Data for crystals that contain tin: density, formation energy and mean nearest-neighbour distance

Values of density, formation energy and mean nearest-neighbour distance are given for 12 crystals that contain tin. They were obtained from PBEsol calculations run in the unnamed code. Mean atomic masses are derived from the formulas, not from the calculations.

| crystal | structure | mean atomic mass (u) | density (g/cm³) | formation energy (eV/atom) | mean nearest-neighbour distance (Å) |
|---|---|---|---|---|---|
| Si4GeSn2C | Pm | 54 | 4.33 | 0.29 | 2.2030 |
| Cu5Sn | R32 | 73 | 9.32 | 0.01 | 2.5916 |
| Ge2SnS3 | I4/mmm | 60 | 4.81 | -0.32 | 2.6164 |
| NiCu2Ag2PdSn2 | Pm | 93 | 10.11 | -0.08 | 2.6896 |
| ZrSn3Se8 | R-3m | 90 | 5.71 | -0.54 | 2.7005 |
| CuAgSn2 | P3m1 | 102 | 8.42 | 0.15 | 2.7276 |
| CuAg3Pd2Sn2 | Amm2 | 105 | 10.49 | -0.18 | 2.7912 |
| HfAgSn | P-62m | 135 | 11.16 | -0.16 | 2.7935 |
| Al3Sn | C2/m | 50 | 4.29 | 0.12 | 2.8588 |
| Sn3PbSe2S2 | P4/mmm | 98 | 6.38 | -0.45 | 2.9421 |
| CdSnSbI | Pmmn | 120 | 6.70 | -0.18 | 3.0591 |
| Na3Sn | I4/mmm | 47 | 2.84 | -0.15 | 3.3820 |

No crystal in the table exceeds HfAgSn in density (11.16 g/cm³), and none falls below Na3Sn (2.84 g/cm³). The table shows a broad positive relation between density and mean atomic mass: a higher density usually accompanies a higher mean atomic mass. The trend does not hold for Cu5Sn relative to Sn3PbSe2S2: density 9.32 g/cm³ against 6.38 g/cm³, mean atomic mass 73 u against 98 u. The crystal with the higher density thus has the lower mean atomic mass. The crystal Sn3PbSe2S2 has the heavier atoms, yet it is the less dense of the two. This follows from the larger volume per atom of Sn3PbSe2S2: 25.53 Å³, against 12.95 Å³ for Cu5Sn.